## Mean nearest-neighbour distance, maximum zone-centre phonon frequency without LO shift, formation energy and minimum optical phonon frequency across crystals of space group R-3m

The table below lists the mean nearest-neighbour distance, maximum zone-centre phonon frequency without LO shift, formation energy and minimum optical phonon frequency of 9 crystals of space group R-3m, calculated with PBEsol in VASP 6.6.1.

| crystal | mean nearest-neighbour distance (Å) | max. phonon at Γ, no LO shift (cm⁻¹) | formation energy (eV/atom) | min. optical phonon at Γ (cm⁻¹) |
|---|---|---|---|---|
| GaInSb2 | 2.894 | 121.2 | 0.021 | 68.48 |
| Ca2AsI | 3.004 | 230.3 | -1.498 | 62.11 |
| Al3Rh | 2.601 | 363.0 | -0.408 | 111.79 |
| ZrRuN2 | 2.174 | 600.8 | -0.913 | 131.14 |
| Hf2GaC | 2.413 | 610.5 | -0.813 | 117.53 |
| Ga4C3 | 2.005 | 670.0 | 0.497 | 96.00 |
| LiIn3O2 | 2.002 | 831.7 | -0.708 | -70.70 |
| Zr3Si3N8 | 1.970 | 875.5 | -1.142 | 120.40 |
| AgHF2 | 1.470 | 1578.4 | -1.275 | 108.15 |

The mean nearest-neighbour distance and the maximum zone-centre phonon frequency without LO shift largely move against each other, and a lower maximum zone-centre phonon frequency without LO shift is found mostly among the crystals whose mean nearest-neighbour distance is larger. Among the crystals that break the pattern are Ca2AsI and GaInSb2, where a larger mean nearest-neighbour distance for Ca2AsI (3.004 Å against 2.894 Å) goes with a higher maximum zone-centre phonon frequency without LO shift (230.3 cm⁻¹ against 121.2 cm⁻¹). At 3.004 Å, the mean nearest-neighbour distance of Ca2AsI is the largest listed, whereas that of AgHF2, at 1.470 Å, is the smallest. Negative values in the phonon table stand for imaginary frequencies, which show that the structure is not stable in this form.